# Distance to the site's neighbours, change in volume per atom and substitution energy of tungsten-doped crystals that contain molybdenum

This table gives calculated distance to the site's neighbours, change in volume per atom and substitution energy of 13 tungsten-doped crystals that contain molybdenum. The calculations were done with r2SCAN in VASP.

```
crystal      crystal structure                     defect  mean distance to neighbours (Å)  change in volume (%)  substitution energy (eV)
TiTa2MoC2                 P3m1  W-doped, cell of 24 atoms                             2.12                -0.295                       0.6
Ti2MoSi2                P4/mbm  W-doped, cell of 30 atoms                             2.56                -0.092                       0.2
TaNbAl12Mo2               Pmmm  W-doped, cell of 32 atoms                             2.78                -0.044                       0.5
Al5Mo                   P6_322  W-doped, cell of 36 atoms                             2.77                -0.032                       0.5
TaNbMo2P4                 Amm2  W-doped, cell of 24 atoms                             2.48                -0.019                       0.4
GaMo2C                P6_3/mmc  W-doped, cell of 32 atoms                             2.10                 0.021                       0.4
MoP                    WC type  W-doped, cell of 36 atoms                             2.45                 0.021                       0.5
MoB                       Cmcm  W-doped, cell of 28 atoms                             2.35                 0.031                       0.3
Ti2NbMoN4                P-3m1  W-doped, cell of 32 atoms                             2.18                 0.066                       0.4
RuMo                   WC type  W-doped, cell of 36 atoms                             2.74                 0.077                       0.1
TiMoN2                P6_3/mmc  W-doped, cell of 32 atoms                             2.14                 0.094                       0.1
LiMoC2                    R-3m  W-doped, cell of 28 atoms                             2.10                 0.127                      -0.2
Re2MoSe4                    P1  W-doped, cell of 28 atoms                             2.62                 0.383                       0.2
```

The change in volume per atom ranges from -0.295 % for W-doped TiTa2MoC2 to 0.383 % for W-doped Re2MoSe4. For most crystals, the larger the change in volume per atom, the lower the substitution energy.

The trend does not always hold. W-doped MoP has a larger change in volume per atom than W-doped Ti2MoSi2 (0.021 % against -0.092 %), yet its substitution energy is higher: 0.5 eV compared with 0.2 eV. Averaged over the 3 crystals that contain tantalum, the change in volume per atom is -0.119 %. For the remaining crystals it is 0.070 %. Each defect is neutral. Its energy assumes that atoms are exchanged with the pure elements.